## Young's modulus and bulk modulus for a set of crystals of space group Cm

For this exercise we took 12 crystals of space group Cm and calculated their Young's modulus and bulk modulus with r2SCAN, using the unnamed plane-wave code. The results are in the table. Unlike the other columns, the mean atomic mass needed no calculation. We worked it out from the formula.

```
crystal        mean atomic mass (u)  Young's modulus (GPa)  bulk modulus (GPa)
W2PN3                            73                  424.5               298.3
Sc3Ga2InN6                       39                  292.4               210.4
AlB2SbAsP                        46                  182.5               101.9
Al2B4Sb2As3P                     50                  179.5                99.5
CrPd3Pt                         113                  145.0               183.6
Al5Ga3Sb4As4                     71                   86.7                57.7
Cu2HgSiTeSeS2                    78                   64.9                63.8
Cu2HgGeTeSeS2                    84                   64.3                63.5
Cu2HgSnTeSeS2                    90                   58.0                60.7
Mg2HgSeS2                        65                   48.3                55.6
Hg4SeS3                         122                   38.5                55.0
Cd3HgTe2SeS                     113                   38.4                45.9
```

When we sorted the crystals by bulk modulus, the Young's modulus mostly rose along with it: where the bulk modulus was higher, the Young's modulus was usually higher too. The trend did not hold for every pair. Cu2HgGeTeSeS2 had the higher bulk modulus (63.5 GPa against 57.7 GPa), yet its Young's modulus (64.3 GPa) was lower than that of Al5Ga3Sb4As4 (86.7 GPa).